How crystals that contain aluminium compare: volume per atom, maximum zone-centre phonon frequency without LO shift and density

Below are calculated volume per atom, maximum zone-centre phonon frequency without LO shift and density for 10 crystals that contain aluminium. The calculations used rSCAN and ran in GPAW 26.7.0. No calculation went into the mean atomic mass. The formula determines it.

| crystal | volume per atom (Å³) | max. phonon at Γ, no LO shift (cm⁻¹) | density (g/cm³) | mean atomic mass (u) |
|---|---|---|---|---|
| AlP (zinc blende) | 20.48 | 440.39 | 2.35 | 29.0 |
| Al4AsP3 (I-42m) | 21.05 | 434.22 | 2.72 | 34.5 |
| GaAlP2 (P-4m2) | 20.52 | 439.09 | 3.21 | 39.7 |
| AlN (zinc blende) | 10.42 | 669.22 | 3.26 | 20.5 |
| AlAs (wurtzite) | 22.89 | 366.98 | 3.70 | 51.0 |
| AlSb (zinc blende) | 29.35 | 314.89 | 4.21 | 74.4 |
| AlAs (rock salt) | 18.17 | 173.08 | 4.66 | 51.0 |
| AlGaSbAs (P3m1) | 26.07 | 360.11 | 4.67 | 73.3 |
| AlPd (CsCl type) | 14.25 | 228.74 | 7.77 | 66.7 |
| AlRh (CsCl type) | 13.32 | 277.16 | 8.10 | 64.9 |

At the top for maximum zone-centre phonon frequency without LO shift stands AlN, with 669.22 cm⁻¹. At the bottom stands AlAs (rock salt), with 173.08 cm⁻¹. Sort the crystals by maximum zone-centre phonon frequency without LO shift, and the density mostly falls as you go. Not every crystal fits. AlN has a higher maximum zone-centre phonon frequency without LO shift than Al4AsP3, 669.22 cm⁻¹ against 434.22 cm⁻¹. Yet its density is higher, 3.26 g/cm³ against 2.72 g/cm³.